The table below lists lattice parameter c, mean nearest-neighbour distance and density for 6 crystals of space group P31m, calculated with PBE+D3 in SIESTA 5.4.2. Calculations like these say nothing about whether every crystal here can be made, and some are known only on paper.

```
crystal	c (Å)	mean nearest-neighbour distance (Å)	density (g/cm³)
In6Sb2As3P	7.281	2.6648	5.321
Li4Se6CO	7.061	2.2117	3.982
AlGa3In2As6	6.844	2.5093	4.965
Li4CS6O	6.708	2.0505	2.227
Mg3SiSn2N6	5.485	1.9257	4.423
Mg3Si2SnN6	5.388	1.8571	3.833
```

Mean nearest-neighbour distance generally follows lattice parameter c: crystals whose lattice parameter c is larger mostly have a larger mean nearest-neighbour distance. An exception: Li4Se6CO has a lattice parameter c of 7.061 Å against 6.844 Å for AlGa3In2As6, so the larger value, but a mean nearest-neighbour distance of 2.2117 Å against 2.5093 Å, which is smaller.